**Density and mean nearest-neighbour distance for crystals of 5 elements: calculated values**

We computed density and mean nearest-neighbour distance with r2SCAN in VASP for 7 crystals of 5 elements, and the table gives the results.

| crystal | density (g/cm³) | mean nearest-neighbour distance (Å) |
|---|---|---|
| Mg3Zn2BeCd2S8 (Cmm2) | 3.386 | 2.34 |
| SrMgZrSnO6 (I-4) | 5.463 | 2.13 |
| ZnCu2SnSe3S (Cm) | 5.414 | 2.36 |
| Al4Cu2AsPSe4 (C222) | 4.207 | 2.40 |
| Li4V2WMoO8 (P-1) | 6.465 | 2.03 |
| Al2GaIn5Sb5P3 (Pm) | 4.977 | 2.57 |
| Al2Ga3InSb3N3 (P31m) | 5.449 | 2.18 |

For most of these crystals, a higher density goes along with a smaller mean nearest-neighbour distance. Look at Al2GaIn5Sb5P3 and Mg3Zn2BeCd2S8 to see that the rule is not strict: Al2GaIn5Sb5P3 has a higher density (4.977 g/cm³ against 3.386 g/cm³), but a larger mean nearest-neighbour distance (2.57 Å against 2.34 Å). Looking at the mean nearest-neighbour distance, Al2GaIn5Sb5P3 sits at the top with 2.57 Å, while Li4V2WMoO8 is at the bottom with 2.03 Å.